## Shear modulus and Poisson's ratio in crystals of space group P3_221, computed values

Each row is one of 6 crystals of space group P3_221. The columns give the shear modulus and Poisson's ratio. These are calculated values (PBEsol, Quantum ESPRESSO 7.5).

```
crystal  shear modulus (GPa)  Poisson's ratio
CO2                    160.4             0.18
Te                      25.5             0.23
Se                      19.6             0.23
SiS2                    17.5             0.29
SiSe2                   11.3             0.32
S                        6.9             0.26
```

The shear modulus is highest for CO2 (160.4 GPa) and lowest for S (6.9 GPa). Crystals with a higher Poisson's ratio tend to have a lower shear modulus. Take SiS2 and S. The Poisson's ratio of SiS2 is higher (0.29 vs. 0.26), but its shear modulus is higher (17.5 GPa vs. 6.9 GPa). This goes against the trend.